We calculate the volumes per atom of 13 crystals of two elements with PBE in VASP, and the table below gives the results. We add the mean atomic mass from the formula. It is not a result of the calculations.

| crystal | structure | mean atomic mass (u) | volume per atom (Å³) |
|---|---|---|---|
| CdTe3 | Cu3Au type | 123.80 | 28.4 |
| Nb3Pb | Cu3Au type | 121.48 | 19.4 |
| CsRu | Fd-3m | 116.99 | 27.2 |
| Cs3N | P6/mmm | 103.18 | 47.8 |
| Ge3Sn2 | P6_3/mmc | 91.06 | 24.9 |
| BaS | P4/nmm | 84.70 | 29.0 |
| Ti4W | I4/mmm | 75.06 | 16.9 |
| TiSe3 | P4/mmm | 71.20 | 21.1 |
| BaSi4 | P4/mmm | 49.93 | 27.1 |
| Si3Ge | Im-3m | 39.22 | 17.0 |
| MgF2 | rutile | 20.77 | 11.2 |
| SiC2 | Pm | 17.37 | 16.4 |
| BeH2 | P4_1 | 3.68 | 9.0 |

Sorting the rows by mean atomic mass shows that the volume per atom mostly grows along with it, so a higher mean atomic mass tends to mean a larger volume per atom. Nb3Pb and BaS go against this tendency: Nb3Pb has the higher mean atomic mass (121.48 u against 84.70 u), yet its volume per atom is smaller, 19.4 Å³ against 29.0 Å³.

A second exception involves CdTe3 and Cs3N: CdTe3 has the higher mean atomic mass (123.80 u against 103.18 u), yet its volume per atom is smaller than that of Cs3N (28.4 Å³ against 47.8 Å³). Cs3N has the largest volume per atom in the table, 47.8 Å³, and BeH2 has the smallest volume per atom, 9.0 Å³.